We computed volume per atom and reflectance at 589 nm with PBEsol in GPAW for 7 crystals of space group I-42m that contain sulfur, and the table gives the results.

| crystal | volume per atom (Å³) | reflectance at 589 nm (%) |
|---|---|---|
| Li2GaInS4 | 21.1 | 20.2 |
| GaInCu2S4 | 19.6 | 27.1 |
| Mg2InAgS4 | 23.1 | 20.6 |
| GaInAu2S4 | 22.4 | 26.4 |
| ZnCu2GeS4 | 18.3 | 26.7 |
| GaInAg2S4 | 22.5 | 24.4 |
| Cu2HgGeS4 | 19.6 | 30.9 |

For most of these crystals, a larger volume per atom goes along with a lower reflectance at 589 nm. The tendency does not hold for GaInAg2S4 compared with Li2GaInS4. Although the volume per atom of GaInAg2S4 is larger, at 22.5 Å³ against 21.1 Å³, its reflectance at 589 nm of 24.4 % is higher than the 20.2 % of Li2GaInS4.